Listed below are 13 crystals that contain cobalt together with their minimum optical phonon frequency and volume per atom. These values were obtained from MACE-MPA-0 calculations in MACE 0.3.16. Unlike the other columns, the mean atomic mass derives from the chemical formula alone.

<table>
<tr><th>crystal</th><th>structure</th><th>mean atomic mass (u)</th><th>min. optical phonon at Γ (cm⁻¹)</th><th>volume per atom (Å³)</th></tr>
<tr><td>MnCoNi3Pt3</td><td>P4mm</td><td>109</td><td>90</td><td>13.28</td></tr>
<tr><td>TaNb2CoRu8</td><td>Cm</td><td>103</td><td>59</td><td>14.73</td></tr>
<tr><td>Ta4Co7Cu</td><td>C2/m</td><td>100</td><td>49</td><td>12.81</td></tr>
<tr><td>Co3PtRh</td><td>R3m</td><td>95</td><td>56</td><td>12.94</td></tr>
<tr><td>CoNi2Pt</td><td>Pmmm</td><td>93</td><td>102</td><td>12.31</td></tr>
<tr><td>Lu2CoRhC2</td><td>Pmmm</td><td>89</td><td>24</td><td>14.90</td></tr>
<tr><td>CoRhRu</td><td>P3m1</td><td>88</td><td>103</td><td>13.19</td></tr>
<tr><td>CoRu</td><td>C2/m</td><td>80</td><td>131</td><td>12.35</td></tr>
<tr><td>Co3Pd2</td><td>C2/m</td><td>78</td><td>121</td><td>12.98</td></tr>
<tr><td>Al2CoRh</td><td>Imm2</td><td>54</td><td>134</td><td>12.64</td></tr>
<tr><td>CoNiOsSi6</td><td>P3m1</td><td>53</td><td>66</td><td>13.88</td></tr>
<tr><td>Al3CoNiCu</td><td>P3m1</td><td>44</td><td>115</td><td>12.15</td></tr>
<tr><td>CoCO3</td><td>R-3c</td><td>24</td><td>132</td><td>9.81</td></tr>
</table>

As a rule, though not without exceptions, the crystals with the higher mean atomic mass are those with the lower minimum optical phonon frequency. One exception is MnCoNi3Pt3, compared with Lu2CoRhC2. Although the mean atomic mass of MnCoNi3Pt3 is higher (109 u against 89 u), its minimum optical phonon frequency (90 cm⁻¹) is higher than that of Lu2CoRhC2 (24 cm⁻¹). A close match in mean atomic mass does not imply a close match in minimum optical phonon frequency. The mean atomic mass of Al2CoRh is 54 u and that of CoNiOsSi6 is 53 u, while the corresponding minimum optical phonon frequencies are 134 cm⁻¹ and 66 cm⁻¹. Of the crystals in the table, Al2CoRh has the highest minimum optical phonon frequency, at 134 cm⁻¹, and Lu2CoRhC2 has the lowest, at 24 cm⁻¹.